# Calculated maximum atomic spin moment and gap between filled and empty levels of antimony-doped crystals that contain sulfur

The table covers 8 antimony-doped crystals that contain sulfur. Its columns give the maximum atomic spin moment and gap between filled and empty levels, as calculated with r2SCAN in VASP. Structure relaxation was done earlier, with PBEsol.

```
crystal      crystal structure                                                              defect  max. spin moment of an atom (μB)  gap between filled and empty levels (eV)
Mg6TeSe3S2                P3m1                                          Sb-doped, cell of 36 atoms                               0.2                                      0.00
RbLiS                   P4/nmm                                          Sb-doped, cell of 24 atoms                               0.3                                      0.00
Sn3Se5S                      –                                   Sb-doped, sheet, cell of 27 atoms                               0.2                                      0.00
NaS                   P6_3/mmc  Sb-doped, +1% biaxial strain in the (0001) plane, cell of 32 atoms                               0.3                                      0.00
Zn2Cd3Se2S3                 Cm                                          Sb-doped, cell of 30 atoms                               0.2                                      0.15
CaLi2GeSO3                  Cm                                          Sb-doped, cell of 32 atoms                               0.2                                      0.71
MgZnCd2S4                 P3m1                                          Sb-doped, cell of 32 atoms                               0.3                                      0.34
Be3CdSe3S                  R3m                                          Sb-doped, cell of 32 atoms                               0.3                                      0.42
```

No clear link between the maximum atomic spin moment and the gap between filled and empty levels appears in these data.